Here is what I got for 12 crystals of space group I4/mmm. The table lists their minimum optical phonon frequency, density and maximum zone-centre phonon frequency without LO shift, all calculated with PET-OMat-S in UPET 0.3.1.

| crystal | min. optical phonon at Γ (cm⁻¹) | density (g/cm³) | max. phonon at Γ, no LO shift (cm⁻¹) |
|---|---|---|---|
| In2CoF4 | -59 | 5.0 | 381.44 |
| LaSi2 | 167 | 4.2 | 472.52 |
| Ga2InN3 | -156 | 7.4 | 596.97 |
| MnP4 | -217 | 4.0 | 449.97 |
| Sr3Rh2S7 | -128 | 4.4 | 358.13 |
| Zn4SnSe5 | -84 | 6.1 | 172.73 |
| CaCu2P2 | -32 | 4.8 | 381.45 |
| Co2RuSi6 | 122 | 5.2 | 367.20 |
| CaIr2As2 | 89 | 9.8 | 250.75 |
| EuAl4 | 86 | 4.1 | 379.51 |
| YPt2Sn2 | -51 | 10.5 | 213.07 |
| PdIr2 | 119 | 18.4 | 189.06 |

In this set, the density and the minimum optical phonon frequency don't seem to be connected in any obvious way. LaSi2 has the highest minimum optical phonon frequency in the table at 167 cm⁻¹, and MnP4 has the lowest minimum optical phonon frequency at -217 cm⁻¹.

A negative frequency in this table stands for an imaginary one. Where I see one, I read it as a sign that the structure is not stable as it is.